Included here are 12 crystals of space group Immm, each with its transverse speed of sound and maximum zone-centre phonon frequency without LO shift. The calculations were carried out in UPET at the PET-OMat-S level.

| crystal | transverse speed of sound (km/s) | max. phonon at Γ, no LO shift (cm⁻¹) |
|---|---|---|
| TaFe2B4 | 4.40 | 810.2 |
| AlRu3 | 3.39 | 390.1 |
| NiRu2 | 3.38 | 239.8 |
| Ta3NiC4 | 3.33 | 928.4 |
| Fe3Co | 3.29 | 301.4 |
| Co2Ni5 | 3.26 | 277.4 |
| ReW3 | 2.72 | 200.9 |
| TbIrSi2 | 2.72 | 416.8 |
| Na5Br2Cl3 | 2.26 | 204.3 |
| AgW3 | 2.11 | 213.0 |
| SnPb2Se2S | 1.82 | 173.9 |
| Cu3BrCl2 | 1.39 | 172.7 |

Sorting the table by transverse speed of sound shows that the maximum zone-centre phonon frequency without LO shift is mostly higher where the transverse speed of sound is higher, though not in every case. NiRu2 and TbIrSi2 go against this tendency. The transverse speed of sound of NiRu2 is higher (3.38 km/s compared with 2.72 km/s), but its maximum zone-centre phonon frequency without LO shift, at 239.8 cm⁻¹, is lower than the 416.8 cm⁻¹ of TbIrSi2. Across the set, maximum zone-centre phonon frequency without LO shift ranges from 172.7 cm⁻¹ for Cu3BrCl2 to 928.4 cm⁻¹ for Ta3NiC4.